### Results for elemental crystals: elastic constant C12, elastic constant C11, elastic constant C44 and mean nearest-neighbour distance

For 6 elemental crystals, the elastic constant C12, elastic constant C11, elastic constant C44 and mean nearest-neighbour distance were calculated with vdW-DF in SIESTA 5.4.2. The results follow.

| crystal | C12 (GPa) | C11 (GPa) | C44 (GPa) | mean nearest-neighbour distance (Å) |
|---|---|---|---|---|
| Pt (fcc) | 192 | 233.0 | 52 | 2.8544 |
| Co (fcc) | 151 | 237.6 | 120 | 2.5253 |
| Pd (fcc) | 121 | 147.6 | 46 | 2.8433 |
| Cu (fcc) | 120 | 139.0 | 69 | 2.6061 |
| Ti (fcc) | 95 | 126.2 | 57 | 2.9330 |
| Na (bcc) | 8 | 11.8 | 7 | 3.6443 |

Of all entries, Na has the largest mean nearest-neighbour distance, at 3.6443 Å. Co has the smallest, at 2.5253 Å. Crystals with a larger mean nearest-neighbour distance tend to have a lower elastic constant C44. An exception is Ti. With a larger mean nearest-neighbour distance than Pd (2.9330 Å and 2.8433 Å), it has the higher elastic constant C44 (57 GPa and 46 GPa).